# Crystals of space group R32 and their calculated minimum direct gaps

The following table reports calculated values of the minimum direct gaps for 9 crystals of space group R32, obtained at the HSE06@PBE level in GPAW 26.7.0. All crystals were first relaxed at the r2SCAN level, and these structures were then used throughout. Mean atomic masses are included for reference and follow from the formulas rather than from any calculation.

| crystal | mean atomic mass (u) | minimum direct gap (eV) |
|---|---|---|
| LaAl2BiO6 | 49.78 | 4.071 |
| BaZrAl2O6 | 37.85 | 5.021 |
| RbZn2BBr2O3 | 48.32 | 5.374 |
| SrZrAl2O6 | 32.88 | 5.500 |
| CaZrAl2O6 | 28.13 | 5.676 |
| RbZn2BO3F2 | 34.78 | 6.018 |
| KBe2BH2O3 | 13.11 | 6.439 |
| KBe2BCl2O3 | 20.76 | 7.171 |
| SiO2 | 20.03 | 7.522 |

In most of these crystals a higher mean atomic mass is matched by a smaller minimum direct gap, although this holds as a tendency rather than a rule. One departure from the trend concerns RbZn2BBr2O3 and BaZrAl2O6. Although the mean atomic mass of RbZn2BBr2O3 is higher, at 48.32 u compared with 37.85 u, its minimum direct gap is larger, 5.374 eV against 5.021 eV. Descending a group in the series CaZrAl2O6 5.676 eV, SrZrAl2O6 5.500 eV, BaZrAl2O6 5.021 eV, with all other elements fixed, one finds the minimum direct gap decreasing steadily. At one end of the range of minimum direct gaps stands SiO2 with 7.522 eV, at the other LaAl2BiO6 with 4.071 eV. For the 4 crystals that contain aluminium, the mean minimum direct gap comes to 5.067 eV, and for the remaining crystals to 6.505 eV.